The following values of volume per atom and density were obtained from r2SCAN+rVV10 calculations in VASP 6.6.1 for 20 crystals of space group P3m1. The mean atomic mass follows from the chemical formula alone and is not a result of the calculations.

| crystal | mean atomic mass (u) | volume per atom (Å³) | density (g/cm³) |
|---|---|---|---|
| W2TeSe3 | 122.0 | 21.9 | 9.244 |
| InCuPdBi | 123.4 | 20.3 | 10.098 |
| AlGa2As3 | 65.2 | 22.6 | 4.785 |
| HgSiSbN | 91.1 | 21.4 | 7.073 |
| Zr2TeS3 | 67.7 | 24.7 | 4.552 |
| Pt2MoTe3Se3 | 122.9 | 23.7 | 8.603 |
| NbPtSe2S2 | 85.0 | 20.9 | 6.761 |
| NiH2O2 | 18.5 | 7.9 | 3.888 |
| Ga2PN | 46.1 | 15.5 | 4.951 |
| ScGaGe2Te5 | 99.8 | 27.6 | 5.996 |
| Zr3Ni2RuSi3 | 64.0 | 17.0 | 6.274 |
| SnSeS | 76.6 | 24.6 | 5.159 |
| Si4GeSn2C5 | 40.2 | 13.8 | 4.841 |
| Hf2Te3Se | 136.5 | 29.7 | 7.642 |
| Ga2InSbAs2 | 87.6 | 26.5 | 5.498 |
| LaYO3 | 55.2 | 14.9 | 6.167 |
| Si2SnC3 | 35.2 | 12.6 | 4.631 |
| TaSi2C3 | 45.5 | 11.0 | 6.892 |
| Mo2TeSe2S | 84.9 | 21.1 | 6.688 |
| CdGeSe | 88.0 | 22.5 | 6.486 |

Among these crystals, the volume per atom of Hf2Te3Se is the largest, at 29.7 Å³. That of NiH2O2 is the smallest, at 7.9 Å³. Crystals with a higher mean atomic mass tend to have a larger volume per atom as well. An exception is found in InCuPdBi and Zr2TeS3: although the mean atomic mass of InCuPdBi is higher (123.4 u against 67.7 u), its volume per atom is smaller than that of Zr2TeS3 (20.3 Å³ against 24.7 Å³).